**Results for crystals of four elements: shear modulus, elastic constant C44 and elastic constant C12**

We calculated shear modulus, elastic constant C44 and elastic constant C12 for 11 crystals of four elements. The method was PET-MAD-S 1.6 and the program was UPET. The results are collected in the table below.

```
crystal       structure  shear modulus (GPa)  C44 (GPa)  C12 (GPa)
Si4GeSn3C8          R3m                  132        115      94.97
Nb2VCN2          I4/mmm                  108         74     311.89
Sr2ZrHfO6        P4/mmm                   99         79     128.75
ZnGeAsP             R3m                   40         34      46.88
Li4CuAgP2           R3m                   31         26      47.45
GaInBiAs            R3m                   26         23      30.82
CdAg2SiS4         I-42m                   17         21      54.05
HfTl2As2S6          P-3                   15         10      34.57
Mg4Hg2Te3Se3       P3m1                   14         12      34.28
LiAlPtSn          F-43m                   12         32      98.02
NaCaLaCl6          P312                   12         18      20.53
```

The elastic constant C44 is highest for Si4GeSn3C8 (115 GPa) and lowest for HfTl2As2S6 (10 GPa). The elastic constant C44 and the shear modulus tend to move together. A crystal with a higher elastic constant C44 usually has a higher shear modulus as well. LiAlPtSn and CdAg2SiS4 go against this tendency. LiAlPtSn has the higher elastic constant C44 of the two (32 GPa and 21 GPa), but its shear modulus of 12 GPa is lower than that of CdAg2SiS4, which is 17 GPa.